For 9 tin-doped crystals that contain germanium, we calculated gap between filled and empty levels, substitution energy and change in volume per atom with PBE, using GPAW 26.7.0. The results are given in the following table.

```
crystal,crystal structure,defect,gap between filled and empty levels (eV),substitution energy (eV),change in volume (%)
Ge,P6_3/mmc,"Sn-doped, cell of 32 atoms",0.000,0.26,1.6
Si3Ge4,R3m,"Sn-doped, cell of 42 atoms",0.399,0.34,1.1
Si5Ge3C2,C2,"Sn-doped, cell of 30 atoms",0.615,0.46,1.7
SiGe,R-3m,"Sn-doped, cell of 32 atoms",0.263,0.47,1.5
Si2Ge,Cm,"Sn-doped, cell of 24 atoms",0.299,0.50,2.6
Si5Ge,C2/m,"Sn-doped, cell of 24 atoms",0.475,0.55,2.0
Ge3N4,I-43d,"Sn-doped, cell of 28 atoms",1.255,0.88,2.4
Co4Si3Ge,R3,"Sn-doped, cell of 32 atoms",0.000,1.28,2.0
AlCuGe2P4,I-4,"Sn-doped, cell of 32 atoms",0.000,1.82,2.4
```

The substitution energy ranges from 0.26 eV for Sn-doped Ge to 1.82 eV for Sn-doped AlCuGe2P4. When the crystals are compared pairwise, the one with the higher substitution energy mostly has the larger change in volume per atom too. An exception is found in Sn-doped Co4Si3Ge and Sn-doped Si2Ge. The substitution energy is 1.28 eV for Sn-doped Co4Si3Ge and 0.50 eV for Sn-doped Si2Ge, so Sn-doped Co4Si3Ge has the higher substitution energy, while its change in volume per atom, 2.0 %, is smaller than that of Sn-doped Si2Ge, 2.6 %.

The defects are treated as neutral. Atoms added or removed are exchanged with the pure elements, and the energies are given on that basis.